**Computed values of shear modulus and band gap for crystals of space group P2/m**

Listed here are 11 crystals of space group P2/m together with their shear modulus and band gap, each value having been calculated at the r2SCAN level in the unnamed code.

```
crystal    shear modulus (GPa)  band gap (eV)
Si2GeSnO8                  159          3.402
Si3Ge                       66          0.671
FeRuTe4                     77          0.431
Si3GeO8                    203          4.887
Mg3HgO4                     67          0.672
SrCu2N2                     51          0.000
TaNbMo2                     75          0.000
ZrHf3O8                    106          4.335
FeRuSe4                     94          0.779
SiGeSn2O8                  128          2.341
ZrVMo2                      48          0.000
```

As a rule, those crystals whose band gap is larger also have a shear modulus that is higher. An exception is Si3Ge compared with TaNbMo2. Its band gap is larger: 0.671 eV versus 0.000 eV. Its shear modulus is lower: 66 GPa versus 75 GPa.